**Computed minimum optical phonon frequency, formation energy, maximum zone-centre phonon frequency without LO shift and minimum direct gap of crystals that contain magnesium**

Each row holds one of 8 crystals that contain magnesium. The columns give minimum optical phonon frequency, formation energy, maximum zone-centre phonon frequency without LO shift and minimum direct gap. The values come from calculations with RPBE in SIESTA.

| crystal | min. optical phonon at Γ (cm⁻¹) | formation energy (eV/atom) | max. phonon at Γ, no LO shift (cm⁻¹) | minimum direct gap (eV) |
|---|---|---|---|---|
| MgHgTeSe (R3m) | 22.21 | -0.66 | 272 | 0.18 |
| Mg2ZnCdSe4 (P4mm) | -72.02 | -0.84 | 221 | 0.71 |
| MgCd3Se2S2 (P3m1) | 30.89 | -0.84 | 298 | 1.22 |
| Mg2GeSe3 (P-3m1) | 39.28 | -0.91 | 306 | 1.35 |
| Mg2CdSe3 (P-3m1) | 53.31 | -1.01 | 309 | 1.61 |
| Mg4TeSe3 (R3m) | 34.11 | -1.15 | 316 | 1.69 |
| Mg2ZnCdO4 (P4mm) | 103.30 | -1.83 | 543 | 1.84 |
| MgZnO2 (P3m1) | 133.94 | -1.98 | 510 | 1.90 |

- The minimum direct gap and the formation energy tend to move in opposite directions in this table.
- The formation energy ranges from -1.98 eV/atom for MgZnO2 to -0.66 eV/atom for MgHgTeSe.
- The mean formation energy is -1.55 eV/atom for crystals that contain zinc. There are 3 of them. The remaining crystals average -0.91 eV/atom.

Imaginary phonon frequencies are listed here as negative numbers. Where one appears, the structure is not stable in this form.